# Density, formation energy and mean nearest-neighbour distance across crystals of space group Cmcm

We calculated density, formation energy and mean nearest-neighbour distance for 15 crystals of space group Cmcm with LDA, using GPAW. The table gives the results.

```
crystal,density (g/cm³),formation energy (eV/atom),mean nearest-neighbour distance (Å)
BaPd,7.2,-0.497,2.99
SrPd,6.4,-0.568,2.90
SrSi,3.7,-0.541,2.82
HfPt,17.4,-1.114,2.70
K2NiAs2,3.9,-0.438,2.67
WSiGe,11.3,-0.210,2.61
GaRe3,18.1,0.083,2.60
TiSi2,4.2,-0.667,2.47
LiAgS,4.7,-0.661,2.37
HfTa2C3,14.4,-0.816,2.21
La3NbO7,6.6,-3.649,2.13
Y3NbO7,5.8,-3.746,2.05
LiTaO3,5.8,-2.816,1.88
Li4GeO4,3.2,-2.215,1.84
VInO4,4.9,-2.342,1.76
```

The formation energy and the mean nearest-neighbour distance largely follow each other: a higher formation energy usually comes with a larger mean nearest-neighbour distance. One exception is GaRe3 compared with SrPd: its formation energy is higher (0.083 eV/atom against −0.568 eV/atom), but its mean nearest-neighbour distance is smaller (2.60 Å against 2.90 Å). The mean nearest-neighbour distance is largest for BaPd, at 2.99 Å, and smallest for VInO4, at 1.76 Å. Volumes from LDA tend to be slightly smaller than measured ones, which makes the densities slightly too high.